For 11 crystals that contain sulfur I ran MACE-MPA-0 calculations in MACE to get the elastic constant C13 and longitudinal speed of sound. The values are in the table.

| crystal | C13 (GPa) | longitudinal speed of sound (km/s) |
|---|---|---|
| BeHg2SeS2 (P3m1) | 39 | 3.3 |
| AlAgSeS (R3m) | 38 | 3.8 |
| Na3Bi2PS6 (P-3m1) | 22 | 4.2 |
| ZnCS3 (R-3c) | 42 | 5.1 |
| CsReS4 (I4_1/amd) | 12 | 2.3 |
| EuZnS2 (R-3m) | 45 | 3.9 |
| InSnPS6 (R3) | 24 | 4.4 |
| Ni2SeS (R-3m) | 88 | 5.0 |
| MnNiS2 (R-3m) | 62 | 5.2 |
| Ge2SeS (R-3m) | 53 | 4.7 |
| B2CS (I-42d) | 152 | 11.1 |

B2CS has the highest elastic constant C13 in the table (152 GPa), and CsReS4 has the lowest elastic constant C13 (12 GPa). On the whole the longitudinal speed of sound goes up with the elastic constant C13, with some exceptions. I note BeHg2SeS2 as an exception. Against Na3Bi2PS6, it has the higher elastic constant C13 (39 GPa against 22 GPa), while its longitudinal speed of sound is lower (3.3 km/s against 4.2 km/s).